For 6 point defects in crystals that contain selenium, the table gives the maximum shift of a host atom, outward shift of the neighbours, gap between filled and empty levels and maximum atomic spin moment as calculated with PBE using Quantum ESPRESSO 7.5.

| crystal | crystal structure | defect | max. shift of a host atom (Å) | mean outward shift of neighbours (Å) | gap between filled and empty levels (eV) | max. spin moment of an atom (μB) |
|---|---|---|---|---|---|---|
| MoSe2 | – | Mo-on-Se antisite, sheet, cell of 36 atoms | 0.16 | 0.0 | 0.2 | 1.389 |
| Mg2SeS | R3m | Mg vacancy (next to 3 S and 1 Se), cell of 31 atoms | 0.33 | 0.2 | 0.1 | 0.367 |
| TaCu3Se4 | P-43m | Cu-on-Ta antisite, cell of 32 atoms | 0.06 | 0.0 | 0.0 | 0.235 |
| NaCrSeS | R3m | Na vacancy, cell of 27 atoms | 0.08 | 0.0 | 0.0 | 2.740 |
| La2Se2S | P-6m2 | Se vacancy, cell of 34 atoms | 1.25 | 0.2 | 0.0 | 0.111 |
| NaCrSe2 | R-3m | Se vacancy, cell of 27 atoms | 0.15 | 0.2 | 0.0 | 3.186 |

- Of the crystals listed, the Se vacancy in La2Se2S has the largest maximum shift of a host atom, at 1.25 Å, and the Cu-on-Ta antisite in TaCu3Se4 the smallest, at 0.06 Å.
- In most cases, a crystal with a larger maximum shift of a host atom also has a larger outward shift of the neighbours.
- The Mo-on-Se antisite in MoSe2 runs against this: its maximum shift of a host atom is larger than that of the Se vacancy in NaCrSe2 (0.16 Å against 0.15 Å), yet its outward shift of the neighbours is smaller (0.0 Å against 0.2 Å).